**Crystals that contain phosphorus: volume per atom, band gap on the k-point mesh and formation energy**

The table below gives the volume per atom, band gap on the k-point mesh and formation energy of 9 crystals that contain phosphorus, calculated with PBE+U in VASP 6.6.1. A gap below 0.1 eV counts as zero.

| crystal | structure | volume per atom (Å³) | gap on the k-point mesh (eV) | formation energy (eV/atom) |
|---|---|---|---|---|
| MnZn2P2O9 | I4cm | 13.53 | 0.00 | -2.19 |
| Sr2GdAs2P4 | P2_1/c | 24.41 | 0.00 | -0.74 |
| Cr3PO7 | R3m | 12.07 | 0.89 | -2.30 |
| Gd2Mn12As3P4 | P-6 | 13.76 | 0.00 | -0.54 |
| Eu2CdP2 | Cmc2_1 | 26.50 | 0.44 | -0.93 |
| SrFe2P2O8 | R-3 | 12.06 | 0.35 | -2.50 |
| EuNi4P2 | P4_2/mnm | 13.46 | 0.00 | -0.63 |
| VNi2P2O9 | I4cm | 12.93 | 2.99 | -2.29 |
| NaCoP2O7 | C2 | 11.24 | 1.16 | -2.34 |

Crystals with a higher formation energy tend, on the whole, to have a smaller band gap on the k-point mesh. One departure from the trend involves VNi2P2O9 and SrFe2P2O8. The formation energy is -2.29 eV/atom for VNi2P2O9 and -2.50 eV/atom for SrFe2P2O8, whereas the band gap on the k-point mesh is 2.99 eV and 0.35 eV respectively, so the band gap on the k-point mesh of VNi2P2O9 is larger despite its higher formation energy. The band gaps on the k-point mesh of Cr3PO7 and VNi2P2O9, at 0.89 eV and 2.99 eV, are well apart, even though their formation energies are nearly equal at -2.30 eV/atom and -2.29 eV/atom.